Substitution energy and change in volume per atom of silicon-doped crystals that contain platinum

Calculations with PET-MAD-S 1.6 in UPET 0.3.1 gave the substitution energy and change in volume per atom listed here for 10 silicon-doped crystals that contain platinum.

| crystal | crystal structure | defect | substitution energy (eV) | change in volume (%) |
|---|---|---|---|---|
| Al4CuPt3 | R3 | Si-doped, cell of 32 atoms | 1.20 | -0.18 |
| AlGa7Pt4 | P-43m | Si-doped, cell of 48 atoms | 0.16 | -0.40 |
| Al7AgPt5Ru2 | Cm | Si-doped, cell of 45 atoms | 0.07 | -0.47 |
| Ti2Al2Cu2PtIr | P-4m2 | Si-doped, cell of 32 atoms | 0.54 | -0.51 |
| Al2Pt | antifluorite | Si-doped, cell of 24 atoms | 0.42 | -0.54 |
| Al6Ni2CuPt | P3m1 | Si-doped, cell of 30 atoms | 0.46 | -0.78 |
| PtSb2 | Pa-3 | Si-doped, cell of 48 atoms | 0.39 | -0.95 |
| Li4Ga2PdPt | R3m | Si-doped, cell of 32 atoms | -0.14 | -0.97 |
| InHgPt | P3m1 | Si-doped, cell of 36 atoms | 0.43 | -1.18 |
| Y2Pt2BiSb | R3m | Si-doped, cell of 24 atoms | 0.94 | -1.22 |

Si-doped Al4CuPt3 has the highest substitution energy, 1.20 eV, while Si-doped Li4Ga2PdPt has the lowest, -0.14 eV. No clear connection between the substitution energy and the change in volume per atom appears in these data. The 3 crystals that contain copper have a mean substitution energy of 0.73 eV, the others one of 0.32 eV.